Here we compare 17 crystals that contain tellurium by their volume per atom and density. The values are not measured but calculated, with PET-OMAD-S in UPET 0.3.1. The mean atomic mass follows from the formula of each crystal and is not among the calculated results.

```
crystal,volume per atom (Å³),mean atomic mass (u),density (g/cm³)
Mg2TeS (P4/mmm),21.815,52.07,3.96
Ge4SnTe2S3 (R3m),22.900,76.06,5.52
Cd3Te2S (Cm),30.799,104.08,5.61
Cd4Te2SeS (R3m),30.152,101.98,5.62
MgHgTe2 (P-4m2),33.947,120.02,5.87
Zn4HgTeSe4 (Imm2),24.662,90.56,6.10
TeSe3 (P4/mmm),24.023,91.13,6.30
CdTe (P6_222),30.394,120.00,6.56
Ge4PbTe2Se3 (R3m),24.738,98.98,6.64
TaNbCu6Te8 (P-42m),25.270,104.75,6.88
GeBi2Te4 (I-4m2),32.300,143.00,7.35
InTlTeSe (Ima2),29.496,131.44,7.40
MgPb4TeSe4 (R3m),27.799,129.66,7.75
PdTeSe (P2_13),21.496,104.33,8.06
Pb3Te2S (P-3m1),30.704,151.48,8.19
Pb4TeSe3 (Pm-3m),29.846,149.16,8.30
CoPtTe2 (R-3m),21.584,127.30,9.79
```

- There is a tendency for mean atomic mass and density to go together: a higher mean atomic mass generally comes with a higher density.
- An exception is MgHgTe2: its mean atomic mass is higher than that of Ge4PbTe2Se3 (120.02 u against 98.98 u), yet its density is lower (5.87 g/cm³ against 6.64 g/cm³).
- MgHgTe2 falls below Ge4PbTe2Se3 in density despite its heavier atoms, because its volume per atom of 33.947 Å³ exceeds that of Ge4PbTe2Se3, 24.738 Å³, and density is the ratio of mean atomic mass to volume per atom.
- The mean density is 5.78 g/cm³ for the 5 crystals that contain sulfur and 7.25 g/cm³ for the rest of the table.
- Looking down the column for density, we find the highest value for CoPtTe2 (9.79 g/cm³) and the lowest for Mg2TeS (3.96 g/cm³).